The table covers 15 crystals that contain zinc. Its columns give the density and effective hole mass, as calculated with PBEsol in VASP.

```
crystal        structure  density (g/cm³)  hole mass (mₑ)
ZnSnAsP              P-4              5.1             0.1
Zn2SiGeAs4           I-4              5.0             0.1
MgZn2TeSe2          P3m1              4.8             0.2
Zn4TeSeS2          P-42m              5.0             0.2
ZnBeTe2           Pmc2_1              5.5             0.3
ZnCdHg4Te6            C2              8.2             0.4
Nb2ZnCdS7             C2              3.8             0.5
ZrZnBr6              R-3              4.8             0.7
MgZn2O3               R3              4.7             0.7
Mg3Zn3SeO5           R32              4.5             0.7
MgZnO2              Ima2              4.3             0.8
Rb2ZnCdH4I6O2         P1              4.1             0.8
TiZnIn2N4          P-6m2              6.3             1.0
ZnSnO3               R3c              6.8             2.2
ZnCoSiO4            Imma              5.3             3.4
```

Averaged over the 6 crystals that contain oxygen, the effective hole mass is 1.4 mₑ. Averaged over the others, it is 0.4 mₑ. Knowing the effective hole mass of a crystal in this table says little about its density.